# Table of substitution energy and change in volume per atom: aluminium-doped crystals

The table below lists the substitution energy and change in volume per atom of 20 aluminium-doped crystals, all calculated with PBEsol in the unnamed plane-wave code.

```
crystal,crystal structure,defect,substitution energy (eV),change in volume (%)
Pt2MoSi3,Pmc2_1,"Al-doped, cell of 24 atoms",-0.187,0.4
MoSi3C4,P3m1,"Al-doped, cell of 32 atoms",1.091,1.0
CdSnO3,R-3,"Al-doped, cell of 40 atoms",-2.729,-2.1
YSi2,I4_1/amd,"Al-doped, cell of 30 atoms",0.026,0.7
WN,WC type,"Al-doped, cell of 36 atoms",-1.651,-0.7
Y2C3N6,C2/m,"Al-doped, cell of 33 atoms",1.895,1.0
Ir4SiGe3,R3,"Al-doped, cell of 32 atoms",-0.479,0.3
CoPdSi,P-62m,"Al-doped, cell of 27 atoms",0.986,0.8
BaCu2As2,I4/mmm,"Al-doped, cell of 25 atoms",-0.569,2.0
HgZnTe2,R3m,"Al-doped, cell of 28 atoms",0.766,1.3
CePd2Si2,I4/mmm,"Al-doped, −1.6% biaxial strain in the (001) plane, cell of 25 atoms",0.673,0.7
ZnNi3O4,R-3m,"Al-doped, cell of 32 atoms",-4.234,0.3
MoSiSn,P3_212,"Al-doped, cell of 27 atoms",-1.298,-1.3
Co,hcp,"Al-doped, cell of 36 atoms",-0.889,0.5
W2MoSi4Ge2,Cm,"Al-doped, cell of 27 atoms",0.198,0.5
Si2Ge3Sn5,R3m,"Al-doped, cell of 30 atoms",0.073,-1.5
HfSiO4,P2_1,"Al-doped, cell of 24 atoms",2.635,5.6
NbB,Cmcm,"Al-doped, cell of 28 atoms",2.770,3.1
Cr3Si,Pm-3n,"Al-doped, cell of 32 atoms",1.270,0.6
Cd4TeS3,R-3m,"Al-doped, cell of 32 atoms",-0.624,-0.7
```

On the whole, crystals with a larger change in volume per atom also have a higher substitution energy. The tendency is not without exceptions. It does not hold for Al-doped BaCu2As2 against Al-doped Cr3Si: change in volume per atom 2.0 % against 0.6 %, but substitution energy -0.569 eV against 1.270 eV, so the substitution energy of Al-doped BaCu2As2 is lower. Averaged over the 3 crystals that contain tin, the change in volume per atom is -1.6 %. For the remainder the average is 1.0 %. The change in volume per atom is largest for Al-doped HfSiO4 (5.6 %) and smallest for Al-doped CdSnO3 (-2.1 %).

For the defect energies, atoms are exchanged with the pure elements, and the defects carry no charge.